Calculated values of distance to the site's neighbours and change in volume per atom are given below for 8 point defects in crystals that contain nitrogen. All calculations were performed with SevenNet-l3i5 in SevenNet.

| crystal | crystal structure | defect | mean distance to neighbours (Å) | change in volume (%) |
|---|---|---|---|---|
| BaHfN2 | P4/nmm | Si-doped, cell of 32 atoms | 2.59 | 5.72 |
| TaNbN2 | P-6m2 | 6.25% F | 2.32 | 0.35 |
| GaIn5N6 | P31m | Pb-doped, cell of 36 atoms | 2.27 | 0.99 |
| Zr4CN3 | R-3m | 25% Hf | 2.25 | −1.18 |
| ZrTiN2 | R-3m | W-doped, cell of 28 atoms | 2.21 | −1.48 |
| Ge5SnN8 | R-3m | C-doped, cell of 28 atoms | 2.02 | 0.34 |
| Al3InN4 | Pm | 6.25% C | 1.99 | 0.65 |
| AlBN2 | P3m1 | Si-doped, cell of 36 atoms | 1.75 | 2.67 |

Across the table, the change in volume per atom shows no clear dependence on the distance to the site's neighbours. At the top of the range in change in volume per atom stands Si-doped BaHfN2 with 5.72 %. At the bottom stands W-doped ZrTiN2 with −1.48 %.